A computational survey of change in volume per atom and distance to the site's neighbours in point defects in crystals that contain tantalum

For 10 point defects in crystals that contain tantalum, the change in volume per atom and distance to the site's neighbours given below were computed with the unnamed code at the r2SCAN level.

```
crystal    crystal structure                      defect  change in volume (%)  mean distance to neighbours (Å)
TaNb2VO10               Amm2                    12.5% Ti                  0.00                             1.88
Ta2O5                   Cmmm                        5% H                  0.22                             2.01
Li5TaO5                 C2/m  Hf-doped, cell of 66 atoms                  0.88                             2.06
TaC                rock salt  Ga-doped, cell of 54 atoms                 -0.13                             2.21
TaSi4C5                  R3m  As-doped, cell of 40 atoms                  3.43                             2.22
TaAgS3                  Cmcm                     8.33% P                 -0.56                             2.48
TaSnS2              P6_3/mmc  Se-doped, cell of 32 atoms                  0.77                             2.58
TaNbP2                  Imm2                      25% As                  2.47                             2.58
Ta2AsP                  Imm2                      10% Hf                  1.29                             2.62
TiTaSi4                 F222  Ni-doped, cell of 36 atoms                 -0.05                             2.79
```

Among the crystals considered, Ni-doped TiTaSi4 has the largest distance to the site's neighbours (2.79 Å), while TaNb2VO10 with 12.5% Ti has the smallest (1.88 Å). No consistent trend connects the distance to the site's neighbours with the change in volume per atom in the present data. A similar distance to the site's neighbours does not imply a similar change in volume per atom, as the case of Ga-doped TaC (2.21 Å, -0.13 %) and As-doped TaSi4C5 (2.22 Å, 3.43 %) shows.